## Calculated effective hole mass and effective electron mass for sheets that contain selenium

For 9 sheets that contain selenium, effective hole mass and effective electron mass were computed at the GLLB-SC level with GPAW, as listed below. The crystal structures had been relaxed with r2SCAN before these calculations.

| crystal | hole mass (mₑ) | electron mass (mₑ) |
|---|---|---|
| In2TeSe | 0.3 | 0.198 |
| ZrPtSe3S | 0.4 | 0.521 |
| W3MoSe6S2 | 0.5 | 0.367 |
| BiSbTe2Se | 0.5 | 0.113 |
| WMoSe3S | 0.5 | 0.402 |
| Pt4Te4Se3S | 0.8 | 1.933 |
| AlSe | 0.8 | 0.369 |
| GaSe | 2.8 | 0.170 |
| InSe | 4.0 | 0.204 |

In this set, effective hole mass shows no clear dependence on effective electron mass. The effective electron mass is largest for Pt4Te4Se3S at 1.933 mₑ and smallest for BiSbTe2Se at 0.113 mₑ. The 4 crystals that contain sulfur have a mean effective electron mass of 0.806 mₑ, the others one of 0.211 mₑ.